This table contains 10 films with (11-20) faces. For each, the work function and density of states near the Fermi level were calculated with HSE06 in VASP 6.6.1. Before these calculations, all structures had been relaxed with r2SCAN.

| crystal | crystal structure | film | work function (eV) | DOS within 0.2 eV of the Fermi level (states/eV per atom) |
|---|---|---|---|---|
| BaSi2(11-20) | CdI2 type | 10.1 Å | 2.998 | 0.19 |
| TaNbC(11-20) | P3m1 | 7.8 Å | 3.342 | 0.36 |
| CaSi2(11-20) | R-3m | 7.7 Å | 3.525 | 0.17 |
| TiTaCN(11-20) | R3m | 4.6 Å | 3.794 | 0.26 |
| ScAuSi(11-20) | P-6m2 | 8.4 Å | 4.222 | 0.36 |
| In3Pd2(11-20) | P-3m1 | 9.1 Å | 4.379 | 0.30 |
| HfBe2(11-20) | P6/mmm | 5.6 Å | 4.433 | 0.47 |
| In2TeSe(11-20) | R-3m | 6.4 Å | 4.596 | 0.28 |
| AlB2(11-20) | P6/mmm | 9.0 Å | 4.901 | 0.16 |
| ZnCuTe2(11-20) | P3m1 | 6.2 Å | 5.700 | 0.40 |

In this set, the work function does not follow the density of states near the Fermi level in any clear way. The density of states near the Fermi level is highest for HfBe2(11-20), at 0.47 states/eV per atom, and lowest for AlB2(11-20), at 0.16 states/eV per atom.